Calculated density and volume per atom for crystals of space group Im-3m

For 18 crystals of space group Im-3m, density and volume per atom were calculated with PBE in VASP 6.6.1, and the table gives the results. Unlike the other columns, mean atomic mass is taken from the formula, not calculated.

| crystal | density (g/cm³) | volume per atom (Å³) | mean atomic mass (u) |
|---|---|---|---|
| Pt4As | 15.6 | 18.19 | 171.0 |
| Hf4Te | 10.4 | 26.88 | 168.3 |
| Cd3Pb4Te | 9.1 | 29.42 | 161.7 |
| HfTe4 | 7.1 | 32.29 | 137.8 |
| PdGe3O4 | 6.8 | 11.91 | 48.5 |
| In3Cu | 6.7 | 25.33 | 102.0 |
| Nd4S | 6.4 | 31.45 | 121.8 |
| Al4Ni3Pd | 6.3 | 12.80 | 48.8 |
| Be4Sb3 | 5.0 | 18.93 | 57.3 |
| Al3HgF4 | 4.7 | 15.65 | 44.7 |
| HfSi4 | 4.7 | 20.41 | 58.2 |
| PdB4 | 4.7 | 10.59 | 29.9 |
| GeS3 | 3.8 | 18.69 | 42.2 |
| Si4C3 | 3.4 | 10.48 | 21.2 |
| Na3F4 | 2.7 | 12.80 | 20.7 |
| VH4 | 2.6 | 6.90 | 11.0 |
| Al4Cl | 2.0 | 24.18 | 28.7 |
| K4Sn | 1.5 | 60.83 | 55.0 |

- Where the volume per atom is larger, the mean atomic mass is mostly higher too.
- The tendency fails for K4Sn and Pt4As: volume per atom 60.83 Å³ against 18.19 Å³, mean atomic mass 55.0 u against 171.0 u. The crystal with the larger volume per atom, K4Sn, has the lower mean atomic mass.
- Mean volume per atom: 11.77 Å³ for the 3 crystals that contain palladium, 23.50 Å³ for the others.

Densities from PBE are usually slightly too low, because its volumes are slightly larger than measured.